We calculated the work function and surface energy of 11 films that contain cobalt with PBE, using GPAW. The results are collected in the table.

```
crystal        crystal structure    film  work function (eV)  surface energy (J/m²)
Fe2CoNi(110)                Pmmm   4.1 Å               4.786                  2.044
CoMoSi(100)                 Pnma  12.1 Å               4.788                  3.090
CoPdO2(100)                 R-3m   7.2 Å               4.895                  1.033
CoTe(11-20)            NiAs type   3.9 Å               4.299                  0.221
Co4Ir(100)                  C2/m   3.6 Å               4.572                  2.303
LiCoAs(100)               P4/nmm   3.8 Å               4.171                  1.074
Sr2CoH6(111)               Fm-3m  17.2 Å               1.283                  0.499
CoNiW2(110)                 Pmmm   6.5 Å               5.091                  2.638
CoNiCu(110)                 I4mm   5.3 Å               4.692                  2.083
Al3Co(110)                P4/mmm   9.7 Å               4.497                  1.608
SrCo2As2(101)             I4/mmm   7.4 Å               3.961                  0.888
```

If one sorts the crystals by surface energy, the work function mostly increases along with it: a higher surface energy tends to come with a larger work function. The tendency does not hold for Co4Ir(100) and CoPdO2(100). With 2.303 J/m² against 1.033 J/m², Co4Ir(100) has the higher surface energy, but with 4.572 eV against 4.895 eV, its work function is smaller. Of the crystals in the table, CoNiW2(110) has the largest work function (5.091 eV) and Sr2CoH6(111) the smallest (1.283 eV).